**Band gaps computed for a set of crystals that contain indium**

Using LDA (VWN) in FLEUR, we computed the band gaps of 10 crystals that contain indium. The table summarizes these results. The crystal structures were relaxed beforehand with PBEsol. We list the mean atomic mass for reference. It derives from the formula, not from the calculations.

```
crystal            band gap (eV)  mean atomic mass (u)
Y3InN (Pm-3m)               0.00                 79.11
Sc3InN4 (R-3m)              0.56                 38.21
GaIn2Sb2P (P3m1)            0.00                 95.64
In2AsP (P-4m2)              0.00                 83.88
AlIn2AsP2 (Imm2)            0.86                 65.58
InNiAu (P6_3/mmc)           0.00                123.49
In2PN (Pmn2_1)              0.00                 68.66
ScInN2 (Pm)                 1.39                 46.95
Al2InAs2P (P3m1)            0.80                 58.27
NaInSe2 (R-3m)              0.90                 73.94
```

A higher mean atomic mass usually goes with a smaller band gap in this set. NaInSe2 and Sc3InN4 form an exception. NaInSe2 leads in mean atomic mass, with 73.94 u against 38.21 u. Its band gap is larger nonetheless, with 0.90 eV against 0.56 eV.